Computed values for crystals that contain aluminium: band gaps

For 8 crystals that contain aluminium I ran mBJ calculations in VASP. The table shows the resulting band gaps. I took the crystal structures from an earlier relaxation with PBEsol and did not relax them again. The mean atomic mass isn't a calculated result. It follows directly from the formula.

```
crystal            structure  band gap (eV)  mean atomic mass (u)
Al8Sb4AsP3               R3m            1.0                    54
Al3In2N5                 R3m            1.8                    38
Sc2AlGaN4               P2/m            2.0                    30
InAlN2                Pmc2_1            2.4                    42
ScAl2BiO6                 R3            3.8                    40
YAlO3       cubic perovskite            4.0                    33
Al3As2PO12                C2            6.5                    25
ScAl2GaO6                 R3            6.5                    26
```

In general, the band gap goes down as the mean atomic mass goes up. Where the mean atomic mass is higher, the band gap tends to be smaller. One case that doesn't fit is InAlN2 compared with Al3In2N5. The mean atomic mass of InAlN2 is 42 u and that of Al3In2N5 is 38 u, but the band gap of InAlN2 (2.4 eV) is larger than the 1.8 eV of Al3In2N5. The mean band gap is 5.2 eV among the 4 crystals that contain oxygen, against 1.8 eV among those that don't.